# Results for films that contain niobium: mean nearest-neighbour distance and density of states near the Fermi level

This brief records the mean nearest-neighbour distance and density of states near the Fermi level calculated for 10 films that contain niobium. All values came from PBE calculations run in VASP.

| crystal | crystal structure | film | mean nearest-neighbour distance (Å) | DOS within 0.2 eV of the Fermi level (states/eV per atom) |
|---|---|---|---|---|
| ScNbRu2(110) | – | 9 Å, Nb at the surface | 2.657 | 0.783 |
| TiNb(100) | Cmmm | 9.8 Å | 2.756 | 1.492 |
| NbMoCN(11-20) | P3m1 | 7.3 Å | 2.084 | 0.422 |
| Ta2Nb2CN3(11-20) | P3m1 | 4.5 Å | 2.101 | 0.844 |
| NbW2(001) | I4/mmm | 4.8 Å | 2.681 | 2.038 |
| TaNb2N3(11-20) | – | 9 Å, Ta at the surface | 2.155 | 0.570 |
| TiNbO4(100) | Cmmm | 10.0 Å | 1.932 | 0.450 |
| NbW2Mo2(100) | C2/m | 6.5 Å | 2.645 | 0.999 |
| Ti2Nb(111) | – | 14 Å, Nb at the surface | 2.872 | 1.675 |
| Nb2Mo3(100) | – | 13 Å, Mo at the surface | 2.652 | 0.756 |

Of all entries, NbW2(001) gave the highest density of states near the Fermi level (2.038 states/eV per atom) and NbMoCN(11-20) the lowest (0.422 states/eV per atom). The density of states near the Fermi level mostly rose with the mean nearest-neighbour distance across the table. An exception appeared between ScNbRu2(110) and NbW2Mo2(100). The mean nearest-neighbour distance was 2.657 Å for ScNbRu2(110) and 2.645 Å for NbW2Mo2(100), but the density of states near the Fermi level was 0.783 states/eV per atom and 0.999 states/eV per atom, so the density of states near the Fermi level of ScNbRu2(110) was lower. The mean nearest-neighbour distance hardly differed between NbW2(001) (2.681 Å) and Nb2Mo3(100) (2.652 Å), while the density of states near the Fermi level did: 2.038 states/eV per atom against 0.756 states/eV per atom.